Below are the outward shift of the neighbours, maximum shift of a host atom and defect formation energy of 12 point defects in crystals that contain molybdenum. None of these numbers comes from experiment. They were all calculated in SevenNet at the SevenNet-0+D3(BJ) level.

```
crystal     crystal structure                                                                                defect  mean outward shift of neighbours (Å)  max. shift of a host atom (Å)  defect formation energy (eV)
WMo3S8                   Pmm2                                      S-on-Mo antisite (site 3 of 3), cell of 24 atoms                                  0.07                           0.15                         5.034
WMoTe2S2                 P3m1                                                    Mo-on-W antisite, cell of 24 atoms                                  0.00                           0.05                        -0.274
Mo2TeSe3                 P3m1  Se vacancy (site 3 of 3), −1.5% biaxial strain in the (0001) plane, cell of 23 atoms                                 -0.02                           0.05                         2.901
W2Mo2Se3S5                 Pm                             Mo-on-W antisite (next to 4 S and 2 Se), cell of 24 atoms                                  0.00                           0.02                        -0.154
WMoSeS3                  P3m1                                                          Mo vacancy, cell of 23 atoms                                 -0.03                           0.08                         5.722
WMoSe2S2                 P3m1                                                     S-on-W antisite, cell of 24 atoms                                  0.05                           0.11                         3.904
W3MoSe5S3                P3m1                                             S vacancy (site 2 of 3), cell of 35 atoms                                 -0.09                           0.14                         3.471
MoSeS                   P-6m2                                           Mo vacancy (next to 6 Se), cell of 23 atoms                                 -0.12                           0.12                         3.763
Mo4Te2SeS5               P3m1                                             S vacancy (site 4 of 5), cell of 35 atoms                                 -0.04                           0.07                         3.363
WMo3SeS7                 P3m1                                                    Mo-on-W antisite, cell of 48 atoms                                  0.00                           0.02                        -0.049
Mo4SeS7                  P3m1                                                    S-on-Se antisite, cell of 48 atoms                                 -0.03                           0.03                        -0.532
W2Mo2SeS7                  Cm                                      Se-on-W antisite (next to 6 S), cell of 24 atoms                                  0.05                           0.10                         4.239
```

For the Mo vacancy in WMoSeS3 the defect formation energy is 5.722 eV. No crystal in the table goes above that. For the S-on-Se antisite in Mo4SeS7 it is -0.532 eV, and none goes below. The maximum shift of a host atom and the defect formation energy tend to rise together in this table. A crystal with a larger maximum shift of a host atom will most often have a higher defect formation energy. A few may break the pattern. Here is a case that breaks the rule. The S vacancy in W3MoSe5S3 has a maximum shift of a host atom of 0.14 Å, the Mo vacancy in WMoSeS3 one of 0.08 Å. So the maximum shift of a host atom is larger for the S vacancy in W3MoSe5S3. Its defect formation energy is 3.471 eV, though, and that is lower than 5.722 eV for the Mo vacancy in WMoSeS3. Another exception is the Mo-on-W antisite in WMoTe2S2 compared with the Mo-on-W antisite in WMo3SeS7. The maximum shift of a host atom of the Mo-on-W antisite in WMoTe2S2 is larger (0.05 Å vs. 0.02 Å). Its defect formation energy, however, is lower (-0.274 eV vs. -0.049 eV).

The defects are neutral. Their energies are for atoms exchanged with the pure elements.